Listed here are 9 crystals of space group R3m that contain nitrogen together with their minimum optical phonon frequency, maximum zone-centre phonon frequency without LO shift, elastic constant C13 and density. The values come from PET-MAD-S 1.6 calculations run in UPET.

```
crystal      min. optical phonon at Γ (cm⁻¹)  max. phonon at Γ, no LO shift (cm⁻¹)  C13 (GPa)  density (g/cm³)
Ga5As2P2N                                 53                                 600.9         39              4.9
HfTi4CN4                                 106                                 656.4        152              7.2
Hf2Ti2C3N                                 91                                 697.8        116              9.3
Al3In2P4N                                 41                                 707.4         48              3.7
Al5As2P2N                                 63                                 713.5         43              3.1
Al3Ga2As3N2                               53                                 715.0         55              4.5
GaAlN2                                   187                                 720.6         77              4.7
B5As2P2N                                 118                                 999.3         50              4.1
InBN2                                    162                                1166.3        122              6.0
```

As a rule, the elastic constant C13 is higher where the density is higher, though the trend is not strict. Compare Ga5As2P2N with B5As2P2N: the density is 4.9 g/cm³ for Ga5As2P2N and 4.1 g/cm³ for B5As2P2N, so Ga5As2P2N has the higher density. Its elastic constant C13, however, is lower, 39 GPa against 50 GPa. The elastic constant C13 ranges from 39 GPa for Ga5As2P2N to 152 GPa for HfTi4CN4. In the series B5As2P2N 50 GPa, Al5As2P2N 43 GPa, Ga5As2P2N 39 GPa, only one element changes, moving down its group, and the elastic constant C13 falls at each step. The mean elastic constant C13 is 45 GPa among the 4 crystals that contain phosphorus and 104 GPa among those that do not.